I computed volume per atom and density for 8 crystals that contain iridium with PBE, using SIESTA. The results are in the table. I took the mean atomic mass from the formula, not from the calculations.

```
crystal             mean atomic mass (u)  volume per atom (Å³)  density (g/cm³)
Ta5NbPtIr (Pmm2)                   173.1                 17.31           16.605
Ni2Ir3Ru (P3m1)                    132.5                 13.38           16.447
Pt5IrSiGe2 (Pm)                    149.0                 15.66           15.796
LaIr3B2 (P6/mmm)                   122.9                 14.06           14.506
LaIr3SiGe (P6/mmm)                 136.0                 17.63           12.817
Ir2WMoO8 (Pmmm)                     66.0                 11.21            9.777
LiInIr4O8 (F-43m)                   72.8                 12.67            9.537
IrRu2WO8 (P2/m)                     58.8                 11.02            8.865
```

Crystals with a larger volume per atom mostly have a higher mean atomic mass too. LaIr3B2 and Ni2Ir3Ru go against this. LaIr3B2 has the larger volume per atom (14.06 Å³ against 13.38 Å³), yet its mean atomic mass is lower: 122.9 u against 132.5 u.